Crystals that contain scandium, calculated mean nearest-neighbour distance and elastic constant C13

The table below lists the mean nearest-neighbour distance and elastic constant C13 of 9 crystals that contain scandium, calculated with PBE in VASP 6.6.1.

| crystal | structure | mean nearest-neighbour distance (Å) | C13 (GPa) |
|---|---|---|---|
| ScInSe3 | P6_3/mmc | 2.6868 | 26 |
| ScAl2InN4 | I-4 | 1.9725 | 133 |
| LiScF4 | R-3m | 2.1237 | 37 |
| YSc2InN4 | I4/mmm | 2.3265 | 115 |
| CaSc2SnO6 | R-3 | 2.0889 | 60 |
| ScAsO4 | I-4 | 1.7509 | 10 |
| RbMgScN2 | P-4m2 | 2.3447 | 10 |
| ScInO3 | R3c | 2.0949 | 106 |
| RbScZnN2 | P-4m2 | 2.3168 | 14 |

Taking only the 4 crystals that contain indium gave a mean elastic constant C13 of 95 GPa. The other crystals averaged 26 GPa. In this table, the elastic constant C13 and the mean nearest-neighbour distance showed no clear relation to each other.